I've put the elastic constant C33, elastic constant C13 and Young's modulus of 8 crystals that contain zinc into the table below. The figures come from MACE-MPA-0 calculations run in MACE 0.3.16.

| crystal | structure | C33 (GPa) | C13 (GPa) | Young's modulus (GPa) |
|---|---|---|---|---|
| Zn3CdTe2O2 | P-4m2 | 88.1 | 58 | 40 |
| Zn2CdO3 | P6_3mc | 187.9 | 86 | 82 |
| Zn2Cd2Ge3SnO12 | R3 | 96.0 | 20 | 85 |
| Zn6CuO7 | R3m | 203.8 | 86 | 96 |
| MgZn3O4 | P3m1 | 187.8 | 92 | 113 |
| Mg2ZnCdO4 | P4/mmm | 215.3 | 108 | 178 |
| La2ZnSiO6 | R-3 | 310.1 | 102 | 185 |
| ZnCo3PdPt3 | P4mm | 277.1 | 176 | 239 |

Broadly, the higher the elastic constant C13, the higher the Young's modulus, though the rule is not strict. Zn3CdTe2O2 goes against this: its elastic constant C13 is higher than that of Zn2Cd2Ge3SnO12 (58 GPa against 20 GPa), yet its Young's modulus is lower (40 GPa against 85 GPa). Split the table into the 4 crystals that contain cadmium and the rest, and the mean Young's modulus is 96 GPa in the first group and 158 GPa in the second. ZnCo3PdPt3 has the highest Young's modulus in the table, at 239 GPa, and Zn3CdTe2O2 the lowest, at 40 GPa.